This table gives calculated band gaps for 8 crystals of space group P2/m. The method is PBEsol+D3(BJ), and the calculations were done in GPAW. The structures were relaxed with a different method, PBEsol, before these calculations. The mean atomic mass is taken from the formula of each crystal. It is not a result of the calculations.

| crystal | band gap (eV) | mean atomic mass (u) |
|---|---|---|
| Cu7AgO4 | 0.541 | 51.4 |
| AlSbP2Br2 | 0.000 | 61.7 |
| NaLaMg4As4 | 0.834 | 55.9 |
| NaLaMg4Bi4 | 0.485 | 109.5 |
| Cu7AuO4 | 0.395 | 58.8 |
| NaLaMg4Sb4 | 0.516 | 74.6 |
| Si3SnO8 | 3.003 | 27.6 |
| NaLaMg4P4 | 0.918 | 38.3 |

The band gap is largest for Si3SnO8, at 3.003 eV, and smallest for AlSbP2Br2, at 0.000 eV. As a rule here, the band gap is smaller in crystals whose mean atomic mass is higher.

Compare NaLaMg4Bi4 with AlSbP2Br2. With 109.5 u against 61.7 u, NaLaMg4Bi4 has the higher mean atomic mass. Its band gap, however, is larger, at 0.485 eV against 0.000 eV. Replacing one element by the next one down its group lowers the band gap each time: NaLaMg4P4 0.918 eV, NaLaMg4As4 0.834 eV, NaLaMg4Sb4 0.516 eV, NaLaMg4Bi4 0.485 eV.